Here we have calculated the formation energy and mean nearest-neighbour distance for 9 crystals that contain zirconium, using PBEsol as the method and VASP 6.6.1 as the program, and collected the results in a table.

| crystal | structure | formation energy (eV/atom) | mean nearest-neighbour distance (Å) |
|---|---|---|---|
| Zr5ZnPb3 | P6_3/mcm | -0.411 | 2.8561 |
| Zr2TeS3 | R-3m | -1.387 | 2.6065 |
| Zr4As4C | I4/mmm | -0.364 | 2.5049 |
| Zr4PN3 | Pm-3m | -1.511 | 2.3780 |
| Zr2HfNbN4 | Cmmm | -1.789 | 2.2331 |
| Zr5TiN6 | Pmmm | -1.939 | 2.2307 |
| ZrSiSnC | P3m1 | 0.284 | 2.2212 |
| ZrBe12 | I4/mmm | -0.164 | 2.1744 |
| Zr2VB6 | R-3m | -0.900 | 1.9915 |

The formation energy and the mean nearest-neighbour distance do not seem to follow each other in any clear way for the crystals listed. Reading down the column, we find that the mean nearest-neighbour distance is largest for Zr5ZnPb3, at 2.8561 Å, and smallest for Zr2VB6, at 1.9915 Å.